Vanadium-doped crystals that contain molybdenum: density of states near the Fermi level and substitution energy

The table below lists the density of states near the Fermi level and substitution energy of 12 vanadium-doped crystals that contain molybdenum, which we calculate with r2SCAN in VASP 6.6.1.

```
crystal   crystal structure                     defect  DOS within 0.4 eV of the Fermi level (states/eV per atom)  substitution energy (eV)
MoSi2                I4/mmm  V-doped, cell of 27 atoms                                                       0.19                      0.26
WMo2C3                P-6m2  V-doped, cell of 24 atoms                                                       0.25                      0.03
MoN                  P6_3mc  V-doped, cell of 32 atoms                                                       0.39                     −1.34
TaMoN2                  P-6  V-doped, cell of 36 atoms                                                       0.49                     −1.96
WMo3N4                   Cm  V-doped, cell of 32 atoms                                                       0.38                     −1.84
Mo3Ge                 Pm-3n  V-doped, cell of 32 atoms                                                       0.48                     −0.65
MoB2                   R-3m  V-doped, cell of 24 atoms                                                       0.30                     −0.68
MoC                P6_3/mmc  V-doped, cell of 32 atoms                                                       0.44                      0.13
Ti2MoSi6               C222  V-doped, cell of 36 atoms                                                       0.30                      0.13
PtMo3                 Pm-3n  V-doped, cell of 32 atoms                                                       0.97                     −0.54
ZrMo2           cubic Laves  V-doped, cell of 24 atoms                                                       0.60                      1.62
Mo                      bcc  V-doped, cell of 32 atoms                                                       0.59                     −0.50
```

The table shows no clear relation between the substitution energy and the density of states near the Fermi level. The density of states near the Fermi level is highest for V-doped PtMo3, at 0.97 states/eV per atom, and lowest for V-doped MoSi2, at 0.19 states/eV per atom. All defects here carry no charge. Their energies assume exchange of atoms with the pure elements.